# Crystals that contain zinc: minimum direct gaps

Calculated minimum direct gaps of 11 crystals that contain zinc are given below. Method: LDA. Program: CP2K 2026.2. The crystal structures were relaxed beforehand with r2SCAN. Mean atomic mass is fixed by the formula and is not a calculated quantity.

| crystal | structure | minimum direct gap (eV) | mean atomic mass (u) |
|---|---|---|---|
| MgZnAl4O8 | F-43m | 4.453 | 23.3 |
| Sc3Zn2AlO8 | R-3m | 3.125 | 30.0 |
| CsZnAs3O6 | R3 | 2.926 | 47.2 |
| MgZnO2 | P4mm | 2.914 | 30.4 |
| ZnGeN2 | R-3m | 0.993 | 41.5 |
| MgZn7O8 | Cm | 0.949 | 38.1 |
| ZnP4 | P4_12_12 | 0.929 | 37.9 |
| MgZn5O6 | P3m1 | 0.917 | 37.3 |
| ZnO | zinc blende | 0.585 | 40.7 |
| ZnAs | Pbca | 0.532 | 70.2 |
| Zn3P2 | P4_2/nmc | 0.173 | 51.6 |

The largest minimum direct gap belongs to MgZnAl4O8, at 4.453 eV. The smallest belongs to Zn3P2, at 0.173 eV. In most cases, the larger the minimum direct gap, the lower the mean atomic mass.

The tendency does not hold for CsZnAs3O6 and MgZn5O6. Although the minimum direct gap of CsZnAs3O6 (2.926 eV) is larger than that of MgZn5O6 (0.917 eV), its mean atomic mass (47.2 u) is higher than that of MgZn5O6 (37.3 u). Of the crystals listed, 7 contain oxygen. Their mean minimum direct gap is 2.267 eV, against 0.657 eV for the others.